For 8 crystals that contain boron, the mean nearest-neighbour distance, formation energy and net spin moment per atom below were calculated with PBEsol using the unnamed plane-wave code.

```
crystal            mean nearest-neighbour distance (Å)  formation energy (eV/atom)  net moment per atom (μB)
CeYIr6B4 (P6/mmm)                                 2.37                      −0.678                      0.01
Fe6SiGeB (P-6)                                    2.24                      −0.322                      1.36
TiVMn2B2 (Fmm2)                                   2.19                      −0.508                      0.10
FeCo2NiB2 (Cm)                                    2.10                      −0.303                      0.61
Co3B (Pnma)                                       2.01                      −0.222                      0.85
MnCoB2 (Pmc2_1)                                   1.95                      −0.464                      0.48
MnAl2B6 (R-3m)                                    1.90                      −0.131                      0.11
Mn3BN3 (P4/mmm)                                   1.76                      −0.164                      1.19
```

Formation energy and mean nearest-neighbour distance tend to run opposite ways: a higher formation energy mostly means a smaller mean nearest-neighbour distance. FeCo2NiB2 is an exception: its formation energy is higher than that of MnCoB2 (−0.303 eV/atom against −0.464 eV/atom), yet its mean nearest-neighbour distance is larger (2.10 Å against 1.95 Å). Of these crystals, MnAl2B6 has the highest formation energy, at −0.131 eV/atom, and CeYIr6B4 the lowest formation energy, at −0.678 eV/atom.